This table contains 14 crystals of space group Cm together with their effective hole mass and linear thermal expansion coefficient at 300 K. None of the values were taken from elsewhere, since I calculated all of them with PBEsol in VASP. I should point out that these calculations cannot tell whether every one of these crystals can be made. Some of them exist only on paper.

```
crystal       hole mass (mₑ)  linear thermal expansion at 300 K (×10⁻⁶/K)
Y2Tl2Te3S               0.39                                        17.92
Mg6BiAs3                0.28                                        14.42
Ba2AlGaSi2H2            0.65                                        12.01
MgZn3Se4                0.32                                         5.75
Ga3SbAsP                0.07                                         5.59
Mg3ZnO4                 2.15                                         4.53
B6Sb5As                 0.21                                         4.45
Al2GaAs2P               0.22                                         3.79
AlBN2                   0.84                                         3.41
InAlN2                  0.38                                         3.39
Cd4TeS3                 0.22                                         3.25
ScAl3N4                 2.89                                         3.15
B4PN3                   0.34                                         2.78
Mg3CdTe4                0.36                                         2.71
```

I also checked whether the effective hole mass depends on the linear thermal expansion coefficient at 300 K, but the values in the table show no clear link. For the 4 crystals that contain nitrogen, I got a mean linear thermal expansion coefficient at 300 K of 3.18 ×10⁻⁶/K, compared with 7.44 ×10⁻⁶/K for all other crystals in the table.